## Band gaps of crystals that contain oxygen

This table covers 8 crystals that contain oxygen. Their band gaps were calculated with HSE06 using Quantum ESPRESSO 7.5. Structural relaxation preceded these calculations and was done with PBEsol. The mean atomic mass is not a calculated result. It follows from the chemical formula.

| crystal | mean atomic mass (u) | band gap (eV) |
|---|---|---|
| LaYScAlO6 (R3) | 39.57 | 6.3 |
| Li2TaNbO6 (R3) | 38.37 | 4.8 |
| K2O (rutile) | 31.40 | 1.8 |
| Na2O (antifluorite) | 20.66 | 3.3 |
| MgO (wurtzite) | 20.15 | 5.0 |
| MgSiO3 (R-3) | 20.08 | 8.0 |
| SiO2 (P4_12_12) | 20.03 | 7.3 |
| Si2CO6 (C2) | 18.24 | 8.2 |

Of the crystals listed, Si2CO6 has the largest band gap, 8.2 eV, and K2O the smallest, 1.8 eV. In most cases, a crystal whose band gap is larger has a lower mean atomic mass. Compared with Na2O, LaYScAlO6 has a larger band gap, 6.3 eV against 3.3 eV. Even so, its mean atomic mass of 39.57 u is higher than that of Na2O, 20.66 u. Split by whether they contain silicon, the crystals give mean band gaps of 7.8 eV for the 3 that do and 4.2 eV for the others.